### Computed values for crystals of space group I4/mmm: formation energy and mean nearest-neighbour distance

This table collects the calculated formation energy and mean nearest-neighbour distance of 14 crystals of space group I4/mmm. All values come from r2SCAN+rVV10 calculations carried out in VASP 6.6.1.

```
crystal   formation energy (eV/atom)  mean nearest-neighbour distance (Å)
BaO2                           −2.15                               1.8933
Ti2CO2                         −1.37                               2.0438
Ti2CS2                         −0.95                               2.2327
Sc2SeO2                        −3.23                               2.2827
HfCo2Si2                       −0.73                               2.3423
Hf2CS2                         −1.07                               2.3677
Ti2Te2C                        −0.59                               2.3804
Zr2CS2                         −1.07                               2.4006
HfTi2Si2                       −0.65                               2.5133
CdCu2                           0.05                               2.5545
Al2Ru                          −0.75                               2.5824
ThOs2Ge2                       −0.53                               2.6212
TiAl3                          −0.44                               2.6998
TaW2                           −0.11                               2.7439
```

The highest formation energy in the table belongs to CdCu2, at 0.05 eV/atom, and the lowest to Sc2SeO2, at −3.23 eV/atom. Where the formation energy is higher, the mean nearest-neighbour distance is generally larger too. HfCo2Si2 is an exception: its formation energy is higher than that of Zr2CS2 (−0.73 eV/atom against −1.07 eV/atom), yet its mean nearest-neighbour distance is smaller (2.3423 Å against 2.4006 Å).